## Calculated ionisation energy and band gap of sheets that contain gallium

The table lists ionisation energy and band gap for 6 sheets that contain gallium. All values were calculated with PBE+D3 in GPAW.

| crystal | form | ionisation energy (eV) | band gap (eV) |
|---|---|---|---|
| GaTe | turned 180°, Te over Te | 5.05 | 1.2 |
| AlGaTe2 | 2 layers | 5.21 | 1.4 |
| Ga2SeS | 2 layers | 5.59 | 1.7 |
| GaN | single layer | 5.32 | 1.9 |
| GaSe | single layer | 5.83 | 1.9 |
| GaS | 2 layers | 5.99 | 2.0 |

Most pairs of crystals follow one pattern. The one with the larger band gap also has the higher ionisation energy. Not every pair fits. For GaN the band gap is 1.9 eV, for Ga2SeS it is 1.7 eV, so GaN has the larger band gap. Its ionisation energy, 5.32 eV, is still lower than that of Ga2SeS, 5.59 eV. GaS has the highest ionisation energy in the table, 5.99 eV. GaTe has the lowest ionisation energy, 5.05 eV.